For 14 crystals of two elements, the product of resistivity and mean free path, formation energy and density of states near the Fermi level were computed with PBE in VASP, and the results appear in the table.

| crystal | resistivity × mean free path (×10⁻¹⁶ Ω m²) | formation energy (eV/atom) | DOS within 0.2 eV of the Fermi level (states/eV per atom) |
|---|---|---|---|
| CaSi (Cmcm) | 25.44 | -0.539 | 0.452 |
| NiSi2 (fluorite) | 12.36 | -0.349 | 0.304 |
| AlFe (CsCl type) | 6.18 | -0.335 | 1.109 |
| VH2 (fluorite) | 7.21 | -0.210 | 0.484 |
| In3Ni2 (P-3m1) | 14.61 | -0.168 | 0.351 |
| MoGe2 (I4/mmm) | 36.10 | -0.137 | 0.253 |
| Ni2Pt (Immm) | 5.37 | -0.073 | 1.523 |
| Ti2Ag (I4/mmm) | 13.81 | -0.065 | 0.731 |
| MnGa (CsCl type) | 9.64 | -0.042 | 0.880 |
| WMo (Imma) | 7.48 | -0.007 | 0.535 |
| Zn3In2 (R-3m) | 10.63 | 0.081 | 0.312 |
| GaMo2 (P6_3/mmc) | 9.87 | 0.109 | 0.863 |
| AgMo3 (Cu3Au type) | 7.57 | 0.412 | 0.629 |
| AgRu3 (Immm) | 8.04 | 0.568 | 1.261 |

The product of resistivity and mean free path ranged from 5.37 ×10⁻¹⁶ Ω m² for Ni2Pt to 36.10 ×10⁻¹⁶ Ω m² for MoGe2. Crystals with a higher density of states near the Fermi level mostly had a smaller product of resistivity and mean free path. One exception was MnGa compared with VH2. Its density of states near the Fermi level was higher, at 0.880 states/eV per atom versus 0.484 states/eV per atom, but its product of resistivity and mean free path, at 9.64 ×10⁻¹⁶ Ω m², was larger than the 7.21 ×10⁻¹⁶ Ω m² of VH2.